**Maximum gap near the Fermi level and defect formation energy in a set of point defects in crystals that contain boron**

We used GPAW with r2SCAN to calculate the maximum gap near the Fermi level and defect formation energy of 14 point defects in crystals that contain boron. The table shows what came out.

| crystal | crystal structure | defect | max. gap near the Fermi level (eV) | defect formation energy (eV) |
|---|---|---|---|---|
| BN | zinc blende | F interstitial, cell of 55 atoms | 1.9 | 9.94 |
| BP | wurtzite | P interstitial, cell of 37 atoms | 0.2 | 9.11 |
| AlBN2 | P3m1 | N-on-Al antisite, cell of 36 atoms | 2.4 | 7.30 |
| BAs | – | As vacancy, sheet, cell of 31 atoms | 0.6 | 6.61 |
| InBF4 | Pnma | F vacancy (site 1 of 3), cell of 23 atoms | 2.0 | 6.09 |
| BAsO4 | I-4 | As-on-B antisite, cell of 30 atoms | 3.4 | 5.63 |
| BPO4 | I-4 | P interstitial, cell of 31 atoms | 1.9 | 5.40 |
| B6P | R-3m | P-on-B antisite (next to 5 B and 1 P), cell of 28 atoms | 1.7 | 5.14 |
| Na3BN2 | P2_1/c | B vacancy, cell of 23 atoms | 1.4 | 5.07 |
| B6PN5 | R3 | B vacancy (site 4 of 4), cell of 47 atoms | 3.8 | 5.00 |
| B12AsP | R3m | B-on-P antisite, cell of 56 atoms | 2.5 | 4.55 |
| B2PN | P3m1 | P vacancy, cell of 35 atoms | 1.1 | 2.72 |
| B6AsP5 | Cm | As-on-P antisite (site 5 of 5), cell of 36 atoms | 1.3 | 0.86 |
| B | R-3m | Li interstitial, cell of 49 atoms | 1.3 | 0.86 |

Knowing the maximum gap near the Fermi level of a crystal in this table does not tell us much about its defect formation energy.

The defects are neutral, and their energies refer to atoms exchanged with the pure elements.